This table covers 17 crystals of space group I4mm. It shows densities of states near the Fermi level. These were computed with PBE, using GPAW. Geometry: relaxed with PBEsol before the calculations shown here. The mean atomic mass does not depend on the method. It follows from the formula.

| crystal | mean atomic mass (u) | DOS within 0.2 eV of the Fermi level (states/eV per atom) |
|---|---|---|
| CdSnPbS3 | 89.08 | 0.04 |
| SrHfCuO4 | 56.24 | 0.09 |
| WSiGe | 94.85 | 0.16 |
| CdSnPbTe3 | 136.85 | 0.16 |
| InCu2Au2Sb | 126.27 | 0.30 |
| Cu2AgAuSn2 | 111.56 | 0.31 |
| Hf2TiCN2 | 74.15 | 0.32 |
| HfTiCu2Ge2 | 83.12 | 0.33 |
| BaSrOsO4 | 68.45 | 0.42 |
| KLaIrO4 | 62.03 | 0.52 |
| BaIn2AgRh | 115.55 | 0.60 |
| KLuIrO4 | 67.18 | 0.62 |
| KScIrO4 | 48.61 | 0.65 |
| KYIrO4 | 54.89 | 0.69 |
| NiCuRu | 74.44 | 1.19 |
| CoIrRu | 117.41 | 1.24 |
| NiIrRu | 117.33 | 1.32 |

The density of states near the Fermi level ranges from 0.04 states/eV per atom for CdSnPbS3 to 1.32 states/eV per atom for NiIrRu. Is density of states near the Fermi level related to mean atomic mass in this table? Not in any clear way. Hf2TiCN2 and NiCuRu have nearly the same mean atomic mass: 74.15 u and 74.44 u. Their density of states near the Fermi level differs clearly: 0.32 states/eV per atom against 1.19 states/eV per atom.